For 7 crystals of space group P6/mmm, the table gives the Poisson's ratio and elastic constant C13. These are calculated values, obtained with PBE in VASP.

| crystal | Poisson's ratio | C13 (GPa) |
|---|---|---|
| ZrBe5 | 0.1655 | 54.18 |
| ZrHfBe10 | 0.1507 | 51.32 |
| MgB2 | 0.1827 | 40.66 |
| RbC8 | 0.2168 | 16.38 |
| LaH2Cl | 0.3573 | 2.95 |
| ScH2Cl | 0.2824 | 0.59 |
| Li3As | 0.2912 | -0.15 |

As a rough rule in this set, the higher the Poisson's ratio, the lower the elastic constant C13, with some pairs breaking the pattern. There are exceptions, ZrBe5 among them. Its Poisson's ratio (0.1655) is higher than that of ZrHfBe10 (0.1507), while its elastic constant C13 (54.18 GPa) is higher than that of ZrHfBe10 (51.32 GPa). Of all entries, LaH2Cl has the highest Poisson's ratio (0.3573) and ZrHfBe10 has the lowest Poisson's ratio (0.1507).